Data set: mean nearest-neighbour distance, effective electron mass and formation energy of crystals of space group C2/m

The data set covers 8 crystals of space group C2/m. Their mean nearest-neighbour distance, effective electron mass and formation energy are computed values, from vdW-DF-C09 calculations run in SIESTA 5.4.2.

```json
[
  {"crystal": "Zr2SiGeO8", "mean nearest-neighbour distance (Å)": 1.884, "electron mass (mₑ)": 0.402, "formation energy (eV/atom)": -2.945},
  {"crystal": "K4AgAuSb2", "mean nearest-neighbour distance (Å)": 3.089, "electron mass (mₑ)": 0.341, "formation energy (eV/atom)": -0.453},
  {"crystal": "SbSeS", "mean nearest-neighbour distance (Å)": 2.514, "electron mass (mₑ)": 0.237, "formation energy (eV/atom)": -0.332},
  {"crystal": "SiGePb2O8", "mean nearest-neighbour distance (Å)": 1.900, "electron mass (mₑ)": 0.545, "formation energy (eV/atom)": -1.544},
  {"crystal": "Sr2HfTiO6", "mean nearest-neighbour distance (Å)": 2.087, "electron mass (mₑ)": 0.698, "formation energy (eV/atom)": -3.654},
  {"crystal": "BiSeS", "mean nearest-neighbour distance (Å)": 2.602, "electron mass (mₑ)": 0.237, "formation energy (eV/atom)": -0.428},
  {"crystal": "PSeS", "mean nearest-neighbour distance (Å)": 2.265, "electron mass (mₑ)": 0.200, "formation energy (eV/atom)": -0.100},
  {"crystal": "Hf2SiGeO8", "mean nearest-neighbour distance (Å)": 1.880, "electron mass (mₑ)": 0.380, "formation energy (eV/atom)": -3.004}
]
```

Sorting the table by formation energy shows that the effective electron mass is mostly smaller where the formation energy is higher, though not in every case. One counter-example is SiGePb2O8, whose formation energy of -1.544 eV/atom is higher than the -3.004 eV/atom of Hf2SiGeO8. Even so, its effective electron mass is larger, at 0.545 mₑ compared with 0.380 mₑ. The values of formation energy span from -3.654 eV/atom (Sr2HfTiO6) up to -0.100 eV/atom (PSeS).